### Calculated mean nearest-neighbour distance, Debye temperature and longitudinal speed of sound of crystals with the fluorite structure

The table lists the mean nearest-neighbour distance, Debye temperature and longitudinal speed of sound of 6 crystals with the fluorite structure, calculated with optB88-vdW in SIESTA.

| crystal | mean nearest-neighbour distance (Å) | elastic Debye temperature (K) | longitudinal speed of sound (km/s) |
|---|---|---|---|
| ZrO2 | 2.217 | 634.85 | 8.0 |
| CoSi2 | 2.337 | 505.94 | 7.1 |
| SrF2 | 2.525 | 371.36 | 5.3 |
| CdF2 | 2.364 | 287.71 | 4.6 |
| PbF2 | 2.593 | 238.44 | 3.8 |
| HgF2 | 2.430 | 160.25 | 3.4 |

The longitudinal speed of sound is highest for ZrO2 and lowest for HgF2, with values of 8.0 km/s and 3.4 km/s. Sorted by Debye temperature, the crystals stand in exactly the same order as sorted by longitudinal speed of sound.